The table lists the band gaps of 14 crystals of space group Pmm2 that contain oxygen, calculated with RPBE in GPAW 26.7.0. The geometry of each crystal was taken from a previous relaxation with PBEsol. The mean atomic mass is simply worked out from the formula, not obtained from the calculations.

```
crystal    mean atomic mass (u)  band gap (eV)
HfWO5                        63          0.229
MgZnO2                       30          2.219
CsGaSeO                      74          0.000
TiSnPb2O6                    68          2.249
VCuSeO                       52          0.000
KLaHf2O6                     63          3.659
BaZr2SnO6                    53          2.857
CsLuHf2O6                    76          4.295
ZrTiPb2O6                    65          2.340
HfTiPb2O6                    74          2.370
ZrSnPb2O6                    72          2.316
BaZr2PbO6                    62          3.443
WSnO5                        55          0.288
ZrHf3O8                      63          4.671
```

Sorting the crystals by mean atomic mass leaves the band gap without any clear order, so the two appear unrelated in this set.